The rows hold 14 point defects in crystals that contain molybdenum. Their change in volume per atom and distance to the site's neighbours are calculated values, obtained with r2SCAN+D3(BJ) in VASP 6.6.1.

| crystal | crystal structure | defect | change in volume (%) | mean distance to neighbours (Å) |
|---|---|---|---|---|
| MoTeSe | R3m | S-doped, cell of 48 atoms | -0.757 | 2.4014 |
| VWMo2S8 | Pmm2 | 6.25% As | -0.016 | 2.5320 |
| WMoSeS3 | Cm | Re-doped, cell of 24 atoms | -0.063 | 2.4144 |
| MoSe2 | P6_3/mmc | Br-doped, cell of 24 atoms | 0.134 | 2.6377 |
| WMoS4 | P-6m2 | Ta-doped, cell of 24 atoms | 0.392 | 2.4322 |
| MoSeS | P6_3mc | Bi-doped, cell of 24 atoms | 5.300 | 2.6800 |
| NbW2MoS8 | P-6m2 | 12.5% Sb | 3.137 | 2.9897 |
| Mo2Se3S | P3m1 | 25% Nb | 1.935 | 2.5680 |
| TaMoS4 | Pmmn | Se-doped, cell of 24 atoms | 1.001 | 2.5651 |
| Mo4SeS7 | P3m1 | 4.76% As | -0.334 | 2.5259 |
| Mo4TeSe5S2 | P3m1 | Cl-doped, cell of 36 atoms | 0.190 | 2.5347 |
| Mo4Se3S5 | P3m1 | 20% As | -0.090 | 2.5609 |
| TaMoSeS3 | P3m1 | 8.33% As | 0.308 | 2.5179 |
| MoS2 | R3m | Ta-doped, cell of 36 atoms | -0.163 | 2.4359 |

The largest change in volume per atom belongs to Bi-doped MoSeS (5.300 %), and the smallest change in volume per atom to S-doped MoTeSe (-0.757 %). Distance to the site's neighbours and change in volume per atom go together, as a rule. A larger distance to the site's neighbours mostly comes with a larger change in volume per atom. Mo4Se3S5 with 20% As breaks the tendency. With 2.5609 Å, its distance to the site's neighbours is larger than the 2.4322 Å of Ta-doped WMoS4. Its change in volume per atom of -0.090 % is smaller than the 0.392 % of Ta-doped WMoS4.